# Crystals that contain silicon: calculated mean nearest-neighbour distance, density and minimum direct gap

For 8 crystals that contain silicon, the table gives the mean nearest-neighbour distance, density and minimum direct gap as we calculate them with rVV10, using Quantum ESPRESSO.

| crystal | mean nearest-neighbour distance (Å) | density (g/cm³) | minimum direct gap (eV) |
|---|---|---|---|
| SiO2 (rutile) | 1.7846 | 4.1 | 4.865 |
| SiO2 (fluorite) | 1.9979 | 4.1 | 2.017 |
| LiInSi (half-Heusler) | 2.7314 | 4.0 | 0.275 |
| SiGe (zinc blende) | 2.4287 | 3.8 | 1.241 |
| SiSe2 (C222_1) | 2.3239 | 3.6 | 1.720 |
| LiGaSi (half-Heusler) | 2.5696 | 3.3 | 0.831 |
| SiC3 (P3m1) | 1.6614 | 3.2 | 3.280 |
| SiC (P6_3mc) | 1.9045 | 3.1 | 3.295 |

The minimum direct gap ranges from 0.275 eV for LiInSi to 4.865 eV for SiO2 (rutile). Crystals with a larger mean nearest-neighbour distance mostly have a smaller minimum direct gap. The tendency does not hold for SiO2 (rutile) and SiC3. Although SiO2 (rutile) has the larger mean nearest-neighbour distance of the two, 1.7846 Å against 1.6614 Å, its minimum direct gap of 4.865 eV is larger than the 3.280 eV of SiC3.